For 6 crystals of space group I-4m2 that contain tin, the table gives the mean nearest-neighbour distance and density as calculated with optB88-vdW in SIESTA 5.4.2.

\begin{tabular}{lrr}
\hline
crystal & mean nearest-neighbour distance (Å) & density (g/cm³) \\
\hline
SnPb & 3.20 & 8.6 \\
GaSn & 2.92 & 6.2 \\
ZnSn & 2.85 & 6.5 \\
SnSb & 3.17 & 6.6 \\
TiSnO4 & 2.01 & 4.8 \\
Sc2SnTe4 & 2.92 & 5.4 \\
\hline
\end{tabular}

In most cases, a larger mean nearest-neighbour distance goes together with a higher density. Compare Sc2SnTe4 with ZnSn: Sc2SnTe4 has the larger mean nearest-neighbour distance, 2.92 Å against 2.85 Å, while its density of 5.4 g/cm³ is lower than the 6.5 g/cm³ of ZnSn.